### Calculated minimum direct gaps of crystals that contain bromine

The table lists the minimum direct gaps of 10 crystals that contain bromine, calculated with B3LYP in VASP 6.6.1. Before these calculations, each structure was relaxed with PBEsol. Mean atomic mass comes from the formula alone, not from the calculations.

| crystal | structure | mean atomic mass (u) | minimum direct gap (eV) |
|---|---|---|---|
| Cu2IBr | R3m | 83.47 | 2.4 |
| CaBr2 | Pnnm | 66.63 | 6.3 |
| Ag2IBr | R3m | 105.64 | 2.5 |
| RbLiIBr | R3m | 74.80 | 5.0 |
| CsBrF | I4/mmm | 77.27 | 4.3 |
| RbLiBrCl | R3m | 51.94 | 6.0 |
| Cs2SiI5Br | I4mm | 112.03 | 1.4 |
| Cs2NaBiBr6 | Fm-3m | 97.72 | 4.5 |
| SrBrF | P4/nmm | 62.17 | 6.8 |
| Li2BrCl | P3m1 | 32.31 | 6.8 |

Mean atomic mass and minimum direct gap tend to move in opposite directions in this table. Compare CaBr2 with RbLiBrCl: mean atomic mass 66.63 u against 51.94 u, minimum direct gap 6.3 eV against 6.0 eV. The mean atomic mass of CaBr2 is higher, yet its minimum direct gap is larger. Mean minimum direct gap: 2.8 eV for the 4 crystals that contain iodine, 5.8 eV for the rest. The list may include crystals that cannot be made. Such calculations do not decide this, and some entries exist only on paper.